The Fermi velocity, density, density of states near the Fermi level and mean nearest-neighbour distance listed here for 11 crystals that contain copper are calculated values (PBEsol, VASP 6.6.1).

| crystal | structure | mean Fermi velocity (×10⁵ m/s) | density (g/cm³) | DOS within 0.2 eV of the Fermi level (states/eV per atom) | mean nearest-neighbour distance (Å) |
|---|---|---|---|---|---|
| CuAu | Pmmn | 10.42 | 15.1 | 0.27 | 2.6087 |
| Ni2CuIr | Pmmm | 2.04 | 13.3 | 1.41 | 2.5375 |
| TiCu2Ir | F-43m | 3.93 | 11.5 | 0.64 | 2.5803 |
| TiCuAgW | P4mm | 2.67 | 11.2 | 0.99 | 2.6572 |
| LiCuRhBi | F-43m | 5.24 | 10.1 | 0.59 | 2.7314 |
| TiAlCuPt | P4mm | 3.43 | 9.9 | 0.74 | 2.5819 |
| NiCu2Sn | Heusler | 7.56 | 9.5 | 0.42 | 2.5885 |
| MnCu3 | Cu3Au type | 3.15 | 8.5 | 0.74 | 2.5706 |
| InCu | P3m1 | 8.92 | 8.3 | 0.37 | 2.5900 |
| Zr2Cu | I4/mmm | 4.15 | 7.3 | 0.60 | 2.8221 |
| Al2CuRh | P2/m | 6.94 | 6.8 | 0.34 | 2.5710 |

In this table, a higher Fermi velocity usually comes with a lower density of states near the Fermi level. Not every pair fits. Although the Fermi velocity of NiCu2Sn is higher than that of Al2CuRh (7.56 ×10⁵ m/s, 6.94 ×10⁵ m/s), its density of states near the Fermi level, 0.42 states/eV per atom, is higher than the 0.34 states/eV per atom of Al2CuRh.